# Arsenic-doped crystals: change in volume per atom and distance to the site's neighbours

The table lists 14 arsenic-doped crystals with their change in volume per atom and distance to the site's neighbours. Every value comes from my GFN1-xTB calculations in tblite 0.8.0.

| crystal | crystal structure | defect | change in volume (%) | mean distance to neighbours (Å) |
|---|---|---|---|---|
| BP | wurtzite | As-doped, cell of 36 atoms | 0.51 | 2.0311 |
| TiN | rock salt | As-doped, cell of 32 atoms | 2.98 | 2.3478 |
| Ti2CN | I4_1/amd | As-doped, cell of 32 atoms | 3.30 | 2.3577 |
| AlP | I-4m2 | As-doped, −0.8% biaxial strain in the (001) plane, cell of 54 atoms | -0.03 | 2.4470 |
| SiGe | Imm2 | As-doped, −1.2% biaxial strain in the (110) plane, cell of 32 atoms | 0.19 | 2.4632 |
| WS2 | P6_3/mmc | As-doped, cell of 24 atoms | -2.30 | 2.5217 |
| WSeS | P3m1 | As-doped, cell of 36 atoms | -1.35 | 2.5263 |
| Si5Ge2Sn5 | Pmm2 | As-doped, cell of 24 atoms | 0.14 | 2.5581 |
| Ge | P6_3/mmc | As-doped, cell of 36 atoms | -0.18 | 2.5667 |
| Si2GeSn | P3m1 | As-doped, cell of 32 atoms | -0.34 | 2.5866 |
| Si3Sn | R3m | As-doped, +3% biaxial strain in the (0001) plane, cell of 28 atoms | -0.22 | 2.5992 |
| MoSeS | P-3m1 | As-doped, cell of 24 atoms | -3.49 | 2.6145 |
| Sn | P6_3/mmc | As-doped, cell of 36 atoms | -1.09 | 2.6845 |
| Ru | hcp | As-doped, cell of 36 atoms | -0.45 | 2.7463 |

The change in volume per atom ranges from -3.49 % for As-doped MoSeS up to 3.30 % for As-doped Ti2CN. I see a general trend: a larger change in volume per atom usually comes with a smaller distance to the site's neighbours. As-doped Si3Sn and As-doped WS2 don't fit the trend. Although As-doped Si3Sn has the larger change in volume per atom (-0.22 % versus -2.30 %), its distance to the site's neighbours is larger: 2.5992 Å against 2.5217 Å. I see this again for As-doped Si2GeSn against As-doped WSeS. The values of -0.34 % and -1.35 % make As-doped Si2GeSn the one with the larger change in volume per atom, whereas its distance to the site's neighbours, at 2.5866 Å, is larger than the value for As-doped WSeS, 2.5263 Å. Split by whether they contain sulfur, the crystals give mean changes in volume per atom of -2.38 % (those 3) and 0.44 % (the rest).